### How crystals that contain bromine compare in band gap, volume per atom, formation energy and maximum zone-centre phonon frequency without LO shift

What follows are the calculated band gap, volume per atom, formation energy and maximum zone-centre phonon frequency without LO shift of 10 crystals that contain bromine. The method was PBEsol, and the program was VASP 6.6.1.

```json
[
  {"crystal": "Li6PBrO5", "structure": "F-43m", "band gap (eV)": 5.289, "volume per atom (Å³)": 10.886, "formation energy (eV/atom)": -2.2331, "max. phonon at Γ, no LO shift (cm⁻¹)": 1004.37},
  {"crystal": "Cs5Br2Cl3", "structure": "Cmmm", "band gap (eV)": 4.689, "volume per atom (Å³)": 35.646, "formation energy (eV/atom)": -1.9506, "max. phonon at Γ, no LO shift (cm⁻¹)": 135.19},
  {"crystal": "Cs4Br3Cl", "structure": "Im-3m", "band gap (eV)": 4.543, "volume per atom (Å³)": 37.246, "formation energy (eV/atom)": -1.9162, "max. phonon at Γ, no LO shift (cm⁻¹)": 87.37},
  {"crystal": "KBrF6", "structure": "R-3", "band gap (eV)": 3.890, "volume per atom (Å³)": 15.138, "formation energy (eV/atom)": -1.6007, "max. phonon at Γ, no LO shift (cm⁻¹)": 556.78},
  {"crystal": "NaAgIBr", "structure": "R3m", "band gap (eV)": 1.827, "volume per atom (Å³)": 27.169, "formation energy (eV/atom)": -0.9261, "max. phonon at Γ, no LO shift (cm⁻¹)": 145.81},
  {"crystal": "InTlBrCl", "structure": "P4mm", "band gap (eV)": 1.158, "volume per atom (Å³)": 27.940, "formation energy (eV/atom)": -0.8210, "max. phonon at Γ, no LO shift (cm⁻¹)": 137.15},
  {"crystal": "K2PdBr4", "structure": "P4/mmm", "band gap (eV)": 1.154, "volume per atom (Å³)": 33.130, "formation energy (eV/atom)": -1.2855, "max. phonon at Γ, no LO shift (cm⁻¹)": 258.09},
  {"crystal": "Ag2IBr", "structure": "R3m", "band gap (eV)": 0.888, "volume per atom (Å³)": 31.191, "formation energy (eV/atom)": -0.3604, "max. phonon at Γ, no LO shift (cm⁻¹)": 138.14},
  {"crystal": "LuBr2", "structure": "fluorite", "band gap (eV)": 0.000, "volume per atom (Å³)": 26.030, "formation energy (eV/atom)": -1.3724, "max. phonon at Γ, no LO shift (cm⁻¹)": 161.07},
  {"crystal": "SrCdAsBr", "structure": "Pmm2", "band gap (eV)": 0.000, "volume per atom (Å³)": 29.698, "formation energy (eV/atom)": -0.9159, "max. phonon at Γ, no LO shift (cm⁻¹)": 217.36}
]
```

The maximum zone-centre phonon frequency without LO shift spans a range from 87.37 cm⁻¹ for Cs4Br3Cl to 1004.37 cm⁻¹ for Li6PBrO5. As a rule, the maximum zone-centre phonon frequency without LO shift is lower where the volume per atom is larger. K2PdBr4 and NaAgIBr go against this tendency. K2PdBr4 has the larger volume per atom, 33.130 Å³ against 27.169 Å³. Yet its maximum zone-centre phonon frequency without LO shift is higher, 258.09 cm⁻¹ against 145.81 cm⁻¹. A known trait of PBEsol is that its band gaps are usually smaller than measured ones.